# Calculated volume per atom and density of crystals of space group P6/mmm that contain sulfur

Calculations with PBE in the unnamed plane-wave code gave the volume per atom and density of the 14 crystals of space group P6/mmm that contain sulfur shown below. Mean atomic masses are taken from the formulas, not from the calculations.

```
crystal    volume per atom (Å³)  density (g/cm³)  mean atomic mass (u)
K5AgS3                     43.1             1.71                    44
Be7S                       11.1             1.78                    12
BeS4                       22.1             2.07                    27
MgBe2SeS2                  24.4             2.10                    31
CdS4                       25.5             3.13                    48
Ga2PdS3                    29.4             3.22                    57
Ba2TaS4                    41.6             3.33                    83
HfS4                       25.5             3.99                    61
MgPtS3                     24.1             4.35                    63
Ti2SnS                     22.2             4.61                    62
ZnS                        16.8             4.81                    49
Cu4WS4                     20.8             5.03                    63
NbInS4                     17.8             5.21                    56
W2S                        16.7            13.24                   133
```

Where the mean atomic mass is higher, the density is mostly higher too. The trend does not hold for Ba2TaS4 against NbInS4. Although Ba2TaS4 has a higher mean atomic mass, 83 u compared with 56 u, its density of 3.33 g/cm³ is lower than the 5.21 g/cm³ of NbInS4.

The lower density of Ba2TaS4 follows from the room its atoms occupy, 41.6 Å³ per atom against 17.8 Å³ for NbInS4. This outweighs their greater mass, since density is mean atomic mass divided by volume per atom. The same holds for HfS4 relative to ZnS. At 61 u, its mean atomic mass is higher than the 49 u of ZnS, yet its density, 3.99 g/cm³, is lower than the 4.81 g/cm³ of ZnS. The volume per atom of HfS4 is 25.5 Å³, that of ZnS is 16.8 Å³. Since density is mean atomic mass over volume per atom, the larger volume makes HfS4 less dense than ZnS, despite its heavier atoms. Crystals that contain beryllium, 3 in number, show a mean density of 1.98 g/cm³, while the others show 4.78 g/cm³. Of all entries, W2S has the highest density, at 13.24 g/cm³. K5AgS3 has the lowest, at 1.71 g/cm³.